Calculated Fermi velocity and density of states near the Fermi level for crystals that contain silicon

This table covers 10 crystals that contain silicon. It shows Fermi velocity and density of states near the Fermi level. These were computed with PBEsol, using FLEUR. The atomic positions and cells were first relaxed with PBE. Mean atomic mass comes from the formula alone. No calculation is needed.

```
crystal          mean Fermi velocity (×10⁵ m/s)  DOS within 0.2 eV of the Fermi level (states/eV per atom)  mean atomic mass (u)
NbSi2 (I4/mmm)                            6.755                                                       0.31                  49.7
Ni2SiGe (Pmm2)                            5.722                                                       0.32                  54.5
ZrSiN2 (P4/mmm)                           7.169                                                       0.42                  36.8
ZrSiGe2 (Amm2)                            4.418                                                       0.45                  66.1
InSi (I-4m2)                             10.371                                                       0.48                  71.5
HfTiSiGe (Pmmm)                           3.825                                                       0.54                  81.8
HfNbSiGe (Pmmm)                           5.271                                                       0.57                  93.0
WSiC2 (P-4m2)                             3.989                                                       0.68                  59.0
MoSiC2 (P-4m2)                            3.849                                                       0.69                  37.0
HfVSi2 (Pmmm)                             3.830                                                       0.73                  71.4
```

InSi has the highest Fermi velocity, at 10.371 ×10⁵ m/s. HfTiSiGe has the lowest, at 3.825 ×10⁵ m/s. Fermi velocity and density of states near the Fermi level tend to move in opposite directions. Where the Fermi velocity is higher, the density of states near the Fermi level is usually lower. InSi and Ni2SiGe are one exception. The Fermi velocity of InSi is higher (10.371 ×10⁵ m/s against 5.722 ×10⁵ m/s). But its density of states near the Fermi level is higher (0.48 states/eV per atom against 0.32 states/eV per atom). Compare HfTiSiGe and HfVSi2. The Fermi velocity is almost equal (3.825 ×10⁵ m/s, 3.830 ×10⁵ m/s). The density of states near the Fermi level is not (0.54 states/eV per atom, 0.73 states/eV per atom).